For 6 crystals that contain silicon, the Drude plasma energy, density of states near the Fermi level and basal-plane product of resistivity and mean free path below were calculated with PBE using VASP 6.6.1. Structures had been relaxed with PBEsol before these calculations.

| crystal | structure | Drude plasma energy (eV) | DOS within 0.2 eV of the Fermi level (states/eV per atom) | basal-plane product of resistivity and mean free path (×10⁻¹⁶ Ω m²) |
|---|---|---|---|---|
| IrRuSiGe | P4mm | 5.8 | 0.5 | 10.376 |
| NiRuSiGe | P4mm | 4.8 | 0.3 | 11.351 |
| VSi2 | I4/mmm | 4.8 | 0.4 | 10.689 |
| TaSiC2 | R3m | 3.8 | 0.4 | 16.964 |
| WSi2 | I4/mmm | 2.8 | 0.1 | 52.278 |
| MoSi2 | I4/mmm | 2.4 | 0.1 | 59.879 |

IrRuSiGe has the highest Drude plasma energy in the table (5.8 eV), MoSi2 the lowest Drude plasma energy (2.4 eV). A higher Drude plasma energy tends to go with a smaller basal-plane product of resistivity and mean free path.